### Defect formation energy, gap between filled and empty levels and outward shift of the neighbours across point defects in crystals that contain cadmium

Let's look at 7 point defects in crystals that contain cadmium. We use the unnamed code with PBE to calculate their defect formation energy, gap between filled and empty levels and outward shift of the neighbours, and the table sums them up.

| crystal | crystal structure | defect | defect formation energy (eV) | gap between filled and empty levels (eV) | mean outward shift of neighbours (Å) |
|---|---|---|---|---|---|
| Mg2ZnCdO4 | Cm | Mg-on-Cd antisite, cell of 32 atoms | −3.378 | 1.321 | −0.176 |
| Cd2SeS | Pm | S-on-Se antisite (site 4 of 4), cell of 32 atoms | −0.060 | 0.754 | −0.084 |
| HgCdSe2 | R3m | Se-on-Hg antisite, cell of 28 atoms | 1.633 | 0.284 | 0.034 |
| MgCd4Te4S | Cm | Cd vacancy (site 4 of 4), cell of 29 atoms | 2.730 | 0.000 | −0.254 |
| Zn3Cd2PbSe6 | Cm | Cd vacancy (site 1 of 2), cell of 35 atoms | 2.741 | 0.000 | −0.224 |
| Zn3CdO4 | Cm | O vacancy (site 8 of 8), cell of 31 atoms | 3.102 | 0.656 | −0.157 |
| ZnCdO2 | Cm | Cd vacancy, +3% biaxial strain in the (10-10) plane, cell of 35 atoms | 4.469 | 0.000 | 0.153 |

When the defect formation energy goes up, the gap between filled and empty levels mostly goes down. The O vacancy in Zn3CdO4 breaks this: its defect formation energy is 3.102 eV against 2.730 eV for the Cd vacancy in MgCd4Te4S, so it has the higher defect formation energy, yet its gap between filled and empty levels of 0.656 eV is larger than the 0.000 eV of the Cd vacancy in MgCd4Te4S. The defects are neutral, and their energies are for atoms exchanged with the pure elements.